This memo covers 16 films that contain copper. Their surface energy and mean nearest-neighbour distance come from LDA calculations run in SIESTA and are given in the table that follows.

| crystal | crystal structure | film | surface energy (J/m²) | mean nearest-neighbour distance (Å) |
|---|---|---|---|---|
| TiCu(001) | P4/nmm | 11.7 Å | 3.112 | 2.519 |
| CoCu(11-20) | WC type | 4.9 Å | 2.926 | 2.323 |
| Ni2Cu5(001) | C2/m | 14.9 Å | 2.823 | 2.427 |
| Al4CuRu(100) | I422 | 6.0 Å | 2.057 | 2.479 |
| Cu3Au(111) | Cu3Au type | 4.3 Å | 1.939 | 2.531 |
| CuAuSn(100) | I4/mmm | 4.1 Å | 1.369 | 2.583 |
| SrCu2S2(100) | I4/mmm | 11.2 Å | 1.258 | 2.392 |
| Cu2AuSn3(110) | C2/m | 8.2 Å | 1.160 | 2.590 |
| CuO(101) | P4_2/mmc | 15.1 Å | 1.142 | 1.875 |
| Ca2CuO3(001) | Immm | 6.0 Å | 1.117 | 2.056 |
| CuSn(10-10) | NiAs type | 3.6 Å | 1.079 | 2.515 |
| GaCuSe2(110) | I-42d | 7.9 Å | 0.588 | 2.364 |
| Cu2GeSe3(010) | Imm2 | 11.9 Å | 0.539 | 2.343 |
| InCuSe2(110) | I-42d | 4.1 Å | 0.496 | 2.431 |
| InCuTe2(110) | I-42d | 4.4 Å | 0.462 | 2.578 |
| CuBr(110) | zinc blende | 10.1 Å | 0.184 | 2.390 |

In this table, surface energy and mean nearest-neighbour distance show no clear relation to each other. Cu2AuSn3(110) and CuO(101) have nearly the same surface energy (1.160 J/m² and 1.142 J/m²), but clearly different mean nearest-neighbour distance: 2.590 Å against 1.875 Å.